### Crystals that contain tellurium: Poisson's ratio and phonon-limited resistivity at 300 K

I ran PBEsol calculations in the unnamed plane-wave code on 8 crystals that contain tellurium to get their Poisson's ratio and phonon-limited resistivity at 300 K. The table gives the results.

```
crystal            Poisson's ratio  resistivity from phonons at 300 K (μΩ cm)
ZrTe (NiAs type)            0.2403                                      29.93
PtTe2 (CdI2 type)           0.2530                                      18.05
Sc2GeTe (R-3m)              0.2619                                      19.58
ScTe (NiAs type)            0.2816                                      47.92
PdPtTe4 (P-3m1)             0.2846                                      18.72
Sc2TeSe (R-3m)              0.2965                                      55.12
PdTe2 (CdI2 type)           0.3131                                      17.86
LaTe (rock salt)            0.3320                                      24.04
```

Sc2TeSe has the highest phonon-limited resistivity at 300 K in the table, 55.12 μΩ cm, and PdTe2 the lowest, 17.86 μΩ cm. In this set the Poisson's ratio does not follow the phonon-limited resistivity at 300 K in any clear way. For the 3 entries that contain scandium, the mean phonon-limited resistivity at 300 K comes to 40.87 μΩ cm, compared with 21.72 μΩ cm for all others.